Band gap, volume per atom and formation energy of crystals that contain oxygen: calculated values

The table below gives the band gap, volume per atom and formation energy of 14 crystals that contain oxygen, calculated with r2SCAN in the unnamed plane-wave code. The column for mean atomic mass requires no calculation, since it follows from the formula.

| crystal | structure | mean atomic mass (u) | band gap (eV) | volume per atom (Å³) | formation energy (eV/atom) |
|---|---|---|---|---|---|
| CsO2 | I4/mmm | 55.0 | 0.000 | 23.035 | -0.8176 |
| HfAu2PbO4 | P-3m1 | 105.5 | 0.000 | 16.405 | -1.3341 |
| BaZr2PbO6 | Fm-3m | 62.3 | 3.444 | 14.634 | -3.1297 |
| RbCa2Nb3O10 | P4/mmm | 37.8 | 2.092 | 14.365 | -3.0143 |
| Ca3VO4 | Pm-3m | 29.4 | 2.524 | 12.736 | -2.9015 |
| YScO3 | cubic perovskite | 36.4 | 2.869 | 12.653 | -3.3736 |
| Ba2SrTi3O9 | Pm | 43.3 | 2.542 | 12.652 | -3.4251 |
| NaCa2OsO6 | Fm-3m | 38.9 | 0.000 | 12.481 | -1.9934 |
| ZnAl2PbO6 | P-6m2 | 42.3 | 0.000 | 11.505 | -1.6350 |
| MgZrO3 | R3c | 32.7 | 5.315 | 11.493 | -3.3896 |
| ZrSiGeSnO8 | Imm2 | 36.6 | 2.764 | 10.517 | -2.4286 |
| NaMoO2 | R-3m | 37.7 | 0.000 | 10.273 | -1.8145 |
| Mg4Zn2CdO7 | C2/m | 32.3 | 2.285 | 10.043 | -2.2680 |
| ZrSiGe2O8 | Cmm2 | 32.7 | 3.050 | 9.794 | -2.4204 |

The formation energy and the band gap tend to move in opposite directions: crystals with a higher formation energy mostly show a smaller band gap. For BaZr2PbO6 and Ba2SrTi3O9 the tendency is reversed. The formation energy is -3.1297 eV/atom for BaZr2PbO6 and -3.4251 eV/atom for Ba2SrTi3O9, while the band gap is 3.444 eV and 2.542 eV, so that the band gap of BaZr2PbO6 is larger despite its higher formation energy. Comparing ZrSiGe2O8 with RbCa2Nb3O10 gives a further counterexample: the formation energy is -2.4204 eV/atom for ZrSiGe2O8 and -3.0143 eV/atom for RbCa2Nb3O10, whereas the band gap is 3.050 eV for ZrSiGe2O8 and 2.092 eV for RbCa2Nb3O10, so the band gap of ZrSiGe2O8 is larger despite its higher formation energy. The highest formation energy belongs to CsO2 (-0.8176 eV/atom), and the lowest formation energy to Ba2SrTi3O9 (-3.4251 eV/atom).